### Films with (10-10) faces: work function and density of states near the Fermi level

So we have 11 films with (10-10) faces. For each, the table shows the work function and density of states near the Fermi level, calculated with PBE. The code was VASP.

```
crystal          crystal structure                     film  work function (eV)  DOS within 0.2 eV of the Fermi level (states/eV per atom)
YSc3Pb2(10-10)                   –    9 Å, Y at the surface               3.133                                                       1.58
Sc3HfPb2(10-10)                  –   9 Å, Hf at the surface               3.889                                                       1.56
TiAl(10-10)                  P-3m1                    5.1 Å               4.169                                                       1.27
K(10-10)                  P6_3/mmc                    8.2 Å               2.407                                                       0.92
Cu5W(10-10)                 P6_322                    7.8 Å               4.176                                                       0.86
TaAl(10-10)                   R-3m                    6.8 Å               4.160                                                       0.84
Ti3AgO2(10-10)                   –  10 Å, Ag at the surface               3.601                                                       0.77
Ta4W2C3(10-10)                   –    8 Å, W at the surface               4.051                                                       0.64
ZrTi2C3(10-10)               P-3m1                    8.2 Å               3.997                                                       0.63
NbVC2(10-10)                  R-3m                    3.5 Å               3.884                                                       0.58
TaN(10-10)                   P-62m                    6.0 Å               3.695                                                       0.56
```

Which crystal has the highest density of states near the Fermi level? That's YSc3Pb2(10-10), at 1.58 states/eV per atom. The lowest belongs to TaN(10-10), at 0.56 states/eV per atom. In this set of crystals, the density of states near the Fermi level and the work function don't show a clear connection. Compare YSc3Pb2(10-10) and Sc3HfPb2(10-10). The density of states near the Fermi level is almost the same, 1.58 states/eV per atom and 1.56 states/eV per atom. The work function isn't: 3.133 eV against 3.889 eV. There are 3 crystals here that contain carbon. On average their density of states near the Fermi level is 0.62 states/eV per atom, against 1.04 states/eV per atom for the remaining ones.